Calculated distance to the site's neighbours, substitution energy and change in volume per atom for point defects in crystals that contain gallium

Calculations with MACE-MPA-0 in MACE 0.3.16 give the distance to the site's neighbours, substitution energy and change in volume per atom shown here. The set holds 10 point defects in crystals that contain gallium.

```
crystal        crystal structure                      defect  mean distance to neighbours (Å)  substitution energy (eV)  change in volume (%)
La2AlGaO6                    R-3  Hg-doped, cell of 40 atoms                           2.2540                     5.879                   4.1
GaCuSe2                    I-42d  Bi-doped, cell of 32 atoms                           2.6610                     1.801                   2.0
Zn3Ga2Se6                     R3  As-doped, cell of 33 atoms                           2.4355                     1.517                   0.2
GaPt                       P2_13  Cd-doped, cell of 32 atoms                           2.7878                     0.888                   1.3
Al4Ga2Sb3As2P                 Pm  Sn-doped, cell of 24 atoms                           2.7004                     0.678                   1.8
Ga5Ni                     I4/mcm  Mn-doped, cell of 24 atoms                           2.5736                     0.392                  -0.2
GaAlAs2                       Cm  Te-doped, cell of 24 atoms                           2.6905                     0.317                   1.4
Ga3Sn                         Cm  Cd-doped, cell of 32 atoms                           2.9382                     0.141                   0.9
Li2GaAu                    F-43m  Ge-doped, cell of 32 atoms                           2.7043                     0.101                  -0.1
LiGaTe2                      R3m  Ti-doped, cell of 28 atoms                           2.7084                    -0.338                   1.2
```

Look at substitution energy and distance to the site's neighbours side by side. A higher substitution energy usually comes with a smaller distance to the site's neighbours. Cd-doped GaPt goes against this. Its substitution energy is higher than that of Te-doped GaAlAs2, 0.888 eV against 0.317 eV. Yet its distance to the site's neighbours is larger: 2.7878 Å against 2.6905 Å.

The highest substitution energy belongs to Hg-doped La2AlGaO6 (5.879 eV). The lowest substitution energy belongs to Ti-doped LiGaTe2 (-0.338 eV). Split the table in two. The 3 crystals that contain aluminium average 2.291 eV in substitution energy, the others 0.643 eV. Two points about the defects. They are neutral, and their energies assume atoms are exchanged with the pure elements.